Summary of band gaps for crystals of space group I4/mmm that contain oxygen

The following table gives the band gaps of 10 crystals of space group I4/mmm that contain oxygen, as calculated in VASP 6.6.1 with r2SCAN. Unlike the other columns, the mean atomic mass comes from the formula alone, not from the calculations.

| crystal | band gap (eV) | mean atomic mass (u) |
|---|---|---|
| BaNb2PbO6 | 0.00 | 63 |
| Ba2CuWO6 | 0.00 | 62 |
| In2NiO4 | 0.00 | 50 |
| Mg2CuCl2O2 | 0.00 | 31 |
| Ca2NbO4 | 0.00 | 34 |
| Bi2SeO2 | 0.82 | 106 |
| RbAgO | 1.83 | 70 |
| Ti2Pb3O7 | 1.85 | 69 |
| Mg2ZnO3 | 3.13 | 27 |
| SiO2 | 6.07 | 20 |

The band gap does not follow the mean atomic mass in any clear way across this set.